### Elastic constant C13, minimum optical phonon frequency, elastic constant C33 and elastic constant C44 of crystals that contain antimony

For 14 crystals that contain antimony, the elastic constant C13, minimum optical phonon frequency, elastic constant C33 and elastic constant C44 were calculated with VASP at the PBEsol level and are given in the table.

\begin{tabular}{lrrrr}
\hline
crystal & C13 (GPa) & min. optical phonon at Γ (cm⁻¹) & C33 (GPa) & C44 (GPa) \\
\hline
GaHgSbTe (R3m) & 29 & 27 & 91.3 & 19.25 \\
Ga4In2Sb3As3 (P3m1) & 29 & 29 & 108.3 & 26.23 \\
Al2GaSb2P (P3m1) & 32 & 42 & 120.2 & 29.47 \\
In2SbP (P-4m2) & 41 & 43 & 75.6 & 30.81 \\
Al3Sb2As (P3m1) & 32 & 45 & 113.7 & 27.48 \\
InAlSb2 (I-42d) & 37 & 45 & 70.8 & 32.02 \\
In4SbAs2P (I-42m) & 43 & 47 & 76.1 & 34.60 \\
Al5Sb2P3 (I-4m2) & 54 & 54 & 102.0 & 46.28 \\
Al2GaSb2As (I-4m2) & 43 & 55 & 85.9 & 41.04 \\
GeSb2O6 (P-31m) & 64 & 56 & 112.9 & 39.75 \\
Al4InSb4P (I-4) & 43 & 65 & 84.2 & 38.02 \\
Ca3Ag3SbP2 (P-6) & 45 & 66 & 119.9 & 43.62 \\
Ba2SbCl (R-3m) & 17 & 72 & 21.5 & 18.11 \\
B3SbAsP (P3m1) & 43 & 101 & 327.4 & 102.96 \\
\hline
\end{tabular}

The elastic constant C13 and the elastic constant C44 tend to increase together: crystals with a higher elastic constant C13 mostly have a higher elastic constant C44. The trend is broken by GeSb2O6 and B3SbAsP. With 64 GPa, GeSb2O6 has a higher elastic constant C13 than B3SbAsP with 43 GPa, but the elastic constant C44 of GeSb2O6 (39.75 GPa) is lower than that of B3SbAsP (102.96 GPa). B3SbAsP has the highest elastic constant C44 (102.96 GPa) and Ba2SbCl the lowest (18.11 GPa).